### Point defects in crystals that contain chlorine and their calculated maximum atomic spin moment and gap between filled and empty levels

Calculations with PBE in CP2K 2026.2 supply the maximum atomic spin moment and gap between filled and empty levels of the 10 point defects in crystals that contain chlorine shown below. Structural relaxation preceded these calculations and was carried out with PBEsol.

```json
[
  {"crystal": "Sr2CN2Cl2", "crystal structure": "C2/m", "defect": "12.5% S", "max. spin moment of an atom (μB)": 0.38, "gap between filled and empty levels (eV)": 0.9},
  {"crystal": "Na3Li3I2Cl4", "crystal structure": "P2/m", "defect": "Cl vacancy (site 2 of 2), cell of 23 atoms", "max. spin moment of an atom (μB)": 0.31, "gap between filled and empty levels (eV)": 0.0},
  {"crystal": "Ba2PCl", "crystal structure": "R-3m", "defect": "14.3% O", "max. spin moment of an atom (μB)": 0.18, "gap between filled and empty levels (eV)": 0.0},
  {"crystal": "Ba2CuClO2", "crystal structure": "R-3m", "defect": "Cu vacancy, cell of 23 atoms", "max. spin moment of an atom (μB)": 0.14, "gap between filled and empty levels (eV)": 0.0},
  {"crystal": "KCl", "crystal structure": "rock salt", "defect": "S-doped, cell of 32 atoms", "max. spin moment of an atom (μB)": 0.93, "gap between filled and empty levels (eV)": 0.0},
  {"crystal": "Cs2YAgCl6", "crystal structure": "Fm-3m", "defect": "Se-doped, cell of 30 atoms", "max. spin moment of an atom (μB)": 0.83, "gap between filled and empty levels (eV)": 0.1},
  {"crystal": "InCl", "crystal structure": "Cmcm", "defect": "H interstitial, cell of 25 atoms", "max. spin moment of an atom (μB)": 0.21, "gap between filled and empty levels (eV)": 0.0},
  {"crystal": "Ca2NCl", "crystal structure": "R-3m", "defect": "Ge-doped, cell of 28 atoms", "max. spin moment of an atom (μB)": 0.67, "gap between filled and empty levels (eV)": 0.0},
  {"crystal": "Rb2PtCl6", "crystal structure": "Fm-3m", "defect": "4.17% Se", "max. spin moment of an atom (μB)": 0.87, "gap between filled and empty levels (eV)": 0.0},
  {"crystal": "Cs2BrCl", "crystal structure": "P4/mmm", "defect": "Cl interstitial, +1.2% biaxial strain in the (001) plane, cell of 33 atoms", "max. spin moment of an atom (μB)": 0.37, "gap between filled and empty levels (eV)": 0.5}
]
```

The largest maximum atomic spin moment in the table belongs to S-doped KCl (0.93 μB). The smallest is that of the Cu vacancy in Ba2CuClO2 (0.14 μB). The maximum atomic spin moment and the gap between filled and empty levels do not appear to be related in any systematic way here.